## Calculated net spin moments per atom for crystals that contain chromium

For 13 crystals that contain chromium, the net spin moments per atom were calculated with LDA using GPAW 26.7.0, and the results are collected in the table below. The crystal structures were relaxed beforehand with PBE, a different method from the one used for the values here. Unlike the other columns, the mean atomic mass is taken from the formula rather than from the calculations.

\begin{tabular}{lrrr}
\hline
crystal & structure & net moment per atom (μB) & mean atomic mass (u) \\
\hline
YCrO3 & R-3c & 0.00 & 37.78 \\
Cr4AlCuS8 & F-43m & 0.85 & 39.64 \\
CrSi & P2\_13 & 0.00 & 40.04 \\
Cr4GaCuS8 & F-43m & 0.84 & 42.70 \\
NbCrN2 & P3m1 & 0.32 & 43.23 \\
CrAlCdS4 & Imma & 0.43 & 45.66 \\
Cr4InCuS8 & F-43m & 0.84 & 45.92 \\
Zr2CrB2 & P4/mbm & 0.05 & 51.21 \\
NaCrSe2 & C2/m & 0.00 & 58.23 \\
CrAlInCu & P4mm & 0.57 & 64.34 \\
HfCrN2 & P-3m1 & 0.58 & 64.62 \\
MgCr4Se8 & R3m & 0.78 & 66.47 \\
MgCr4Te8 & R-3m & 0.84 & 96.39 \\
\hline
\end{tabular}

Within this set, knowing the net spin moment per atom of a crystal says little about its mean atomic mass. Cr4AlCuS8 and MgCr4Te8 have almost the same net spin moment per atom (0.85 μB and 0.84 μB) but a clearly different mean atomic mass (39.64 u and 96.39 u). A mean net spin moment per atom of 0.77 μB is found for the 4 crystals that contain copper, and one of 0.33 μB for those that do not.